**Calculated Debye temperature, shear modulus and mean nearest-neighbour distance of crystals that contain lanthanum**

Here we give the Debye temperature, shear modulus and mean nearest-neighbour distance of 14 crystals that contain lanthanum. The values come from LDA calculations in GPAW 26.7.0.

| crystal | structure | elastic Debye temperature (K) | shear modulus (GPa) | mean nearest-neighbour distance (Å) |
|---|---|---|---|---|
| LaScAlBiO6 | R3 | 497 | 84.94 | 2.010 |
| La2YAlO6 | R-3 | 387 | 46.40 | 2.029 |
| LaGa2 | P6/mmm | 337 | 57.24 | 2.726 |
| KLaO2 | R-3m | 367 | 41.14 | 2.517 |
| LaPd3 | Cu3Au type | 290 | 55.23 | 2.912 |
| LaS | rock salt | 316 | 44.35 | 2.886 |
| LaPdPb2 | P4/mmm | 181 | 27.74 | 3.233 |
| LaSc3P4 | Pm-3m | 456 | 58.06 | 2.712 |
| LaPd2Pb | P4/mmm | 165 | 20.27 | 3.007 |
| LaB6 | Pm-3m | 830 | 143.87 | 1.835 |
| LaLuV2O8 | I-4m2 | 402 | 45.64 | 1.795 |
| LaZn | CsCl type | 225 | 26.92 | 3.156 |
| LaCu2 | P6/mmm | 205 | 20.46 | 2.649 |
| LaNi2 | cubic Laves | 269 | 36.84 | 2.676 |

The shear modulus and the Debye temperature tend to rise together. A higher shear modulus usually comes with a higher Debye temperature. Among the departures from this tendency is LaGa2. Its shear modulus of 57.24 GPa exceeds the 45.64 GPa of LaLuV2O8, whereas its Debye temperature (337 K) is lower than the 402 K found for LaLuV2O8. The Debye temperature is highest for LaB6 (830 K) and lowest for LaPd2Pb (165 K). Group the crystals that contain palladium. There are 3 of them, with a mean Debye temperature of 212 K. The others average 390 K.